# Computed Poisson's ratio and elastic constant C44 for crystals that contain oxygen

The table holds 8 crystals that contain oxygen. It lists their Poisson's ratio and elastic constant C44. The unnamed code was used to compute these with r2SCAN+D3(BJ)-ATM.

```
crystal,structure,Poisson's ratio,C44 (GPa)
TiSiO4,F-43m,0.3959,36
Zn2SnO4,spinel,0.3624,83
LaTaGe2O8,I-4m2,0.3391,57
LaTaSi2O8,I-4m2,0.3369,63
LaTaSiGeO8,I-4m2,0.3295,70
Mg2SnO4,spinel,0.3033,106
VO2,rutile,0.2828,133
Al2O3,R-3c,0.2348,153
```

The Poisson's ratio mostly falls as the elastic constant C44 grows. A few crystals may break this pattern. Compare Zn2SnO4 with LaTaSi2O8. The elastic constant C44 is higher for Zn2SnO4, at 83 GPa against 63 GPa. The Poisson's ratio of Zn2SnO4, 0.3624, is nevertheless higher than that of LaTaSi2O8, 0.3369. Of all crystals here, TiSiO4 has the highest Poisson's ratio. Its value is 0.3959. The lowest Poisson's ratio is that of Al2O3, at 0.2348.